The table lists the formation energy, minimum direct gap and mean nearest-neighbour distance of 13 crystals of space group R3 that contain oxygen, as calculated with r2SCAN in the unnamed plane-wave code. The column of mean atomic masses is taken from the formulas and does not stem from the calculations.

```
crystal,formation energy (eV/atom),minimum direct gap (eV),mean atomic mass (u),mean nearest-neighbour distance (Å)
AlGaO3,-2.610,4.94,28.9,1.875
LiTa2HO6,-2.509,4.19,46.6,1.757
HfZn2SiO6,-2.570,4.18,43.3,1.859
NaLiNbSbO6,-2.258,3.71,34.1,1.995
LiNb2HO6,-2.365,3.69,29.0,1.739
KLiTa2O6,-2.876,3.46,50.4,2.007
YAlIn2O6,-2.641,3.40,44.2,2.003
TiZn2GeO6,-2.166,3.33,34.7,1.897
LiTa2AgO6,-2.562,2.81,57.3,1.993
LiV2HO6,-2.073,2.69,20.6,1.641
Ti2AlCuO6,-2.819,1.12,28.2,1.898
Ce2CdSnO6,-2.526,0.73,60.7,2.253
Ti3Cu2P6TeO24,-2.319,0.69,26.9,1.620
```

The mean nearest-neighbour distance is mostly larger where the mean atomic mass is higher. Against this trend, the mean nearest-neighbour distance of LiTa2HO6 (1.757 Å) is smaller than that of NaLiNbSbO6 (1.995 Å), even though the mean atomic mass of LiTa2HO6 (46.6 u) is higher than that of NaLiNbSbO6 (34.1 u). Among the crystals listed, Ce2CdSnO6 has the largest mean nearest-neighbour distance, at 2.253 Å, and Ti3Cu2P6TeO24 the smallest, at 1.620 Å. Along LiV2HO6 1.641 Å, LiNb2HO6 1.739 Å, LiTa2HO6 1.757 Å, where only one element changes down a group of the periodic table, the mean nearest-neighbour distance increases steadily.